## Table of densities of states near the Fermi level for crystals that contain tantalum

For 14 crystals that contain tantalum, the densities of states near the Fermi level were calculated with r2SCAN, using VASP 6.6.1, and are collected in the table below. Before these calculations, the structures had been relaxed with rev-vdW-DF2. The mean atomic mass in the table is fixed by the formula of each crystal, so no calculation is needed for it.

\begin{tabular}{lrr}
\hline
crystal & mean atomic mass (u) & DOS within 0.2 eV of the Fermi level (states/eV per atom) \\
\hline
Ta2Si3Sn2C3 (R3m) & 71.96 & 0.502 \\
TaReTe4 (P-6m2) & 146.26 & 0.740 \\
TaWS4 (P-6m2) & 82.17 & 0.374 \\
TaGe (R-3m) & 126.79 & 0.698 \\
TaSnTe3Se (P3m1) & 126.91 & 0.771 \\
TaCrTe4 (P2/m) & 123.89 & 0.262 \\
TaSi4Ge2C3 (R3m) & 47.46 & 0.349 \\
TiTaTe3Se (P3m1) & 115.10 & 0.621 \\
TaSiC2 (Pmm2) & 58.26 & 0.311 \\
TaPtSnS6 (P3m1) & 76.34 & 0.224 \\
Ta2PdS6 (C2/m) & 73.41 & 0.092 \\
TaSi2C3 (P3m1) & 45.53 & 0.291 \\
TaWTe3Se (P3m1) & 137.76 & 0.526 \\
TaSi2C3 (Imm2) & 45.53 & 0.176 \\
\hline
\end{tabular}

The density of states near the Fermi level ranges from 0.092 states/eV per atom for Ta2PdS6 to 0.771 states/eV per atom for TaSnTe3Se. As a tendency, a higher density of states near the Fermi level goes with a higher mean atomic mass. A few crystals may depart from it. Not every pair follows the tendency. Ta2Si3Sn2C3 has the higher density of states near the Fermi level (0.502 states/eV per atom, compared with 0.262 states/eV per atom for TaCrTe4), yet its mean atomic mass is lower (71.96 u, compared with 123.89 u). Among the crystals, 3 contain selenium. Their mean density of states near the Fermi level is 0.639 states/eV per atom, while the other crystals have a mean of 0.365 states/eV per atom.

These results do not tell us whether each crystal can actually be made. Some of them are known only from calculations.